This section reports ionisation energy and electron affinity of 6 sheets that contain selenium, computed with PBEsol+D3(BJ) in PySCF 2.15.1. Geometry relaxation had been carried out with PBE+D3(BJ) and was not repeated here.

| crystal | form | ionisation energy (eV) | electron affinity (eV) |
|---|---|---|---|
| InSe | 3 layers | 5.5 | 4.8 |
| BiSb3Te4Se2 | 2 layers | 4.9 | 4.5 |
| GaSe | turned 180°, Se over Ga | 5.4 | 4.0 |
| GeSnSe2S2 | 3 layers | 5.7 | 5.6 |
| Bi2Se3 | 2 layers | 5.6 | 5.1 |
| SnSeS | 2 layers | 6.2 | 5.4 |

A higher ionisation energy mostly goes with a larger electron affinity in this set. GaSe and BiSb3Te4Se2 do not follow this tendency. GaSe has the higher ionisation energy (5.4 eV against 4.9 eV), but its electron affinity (4.0 eV) is smaller than that of BiSb3Te4Se2 (4.5 eV). The highest ionisation energy in the table belongs to SnSeS (6.2 eV), the lowest to BiSb3Te4Se2 (4.9 eV).